Crystals that contain lead: band gap, density and mean nearest-neighbour distance

This table covers 8 crystals that contain lead. For each, it gives the band gap, density and mean nearest-neighbour distance. We calculated them with r2SCAN in VASP.

| crystal | band gap (eV) | density (g/cm³) | mean nearest-neighbour distance (Å) |
|---|---|---|---|
| Cd3Pb9Te6SeS5 (Cm) | 0.9 | 7.6 | 3.0126 |
| SiPb (I-4m2) | 0.0 | 8.0 | 2.8992 |
| PbSe2 (rutile) | 0.0 | 6.5 | 2.7921 |
| Hf3PbB (Pm-3m) | 0.0 | 12.9 | 2.4883 |
| HgPb2TeO6 (Fm-3m) | 0.7 | 9.6 | 2.1545 |
| HfFe2PbO6 (R32) | 0.3 | 8.4 | 2.0164 |
| Al2SnPbO6 (I-42m) | 0.8 | 7.5 | 1.9956 |
| Si4GePb2C5 (Cm) | 0.0 | 6.4 | 1.9905 |

The density and the mean nearest-neighbour distance show no clear relation in this table. The mean nearest-neighbour distance ranges from 1.9905 Å for Si4GePb2C5 to 3.0126 Å for Cd3Pb9Te6SeS5.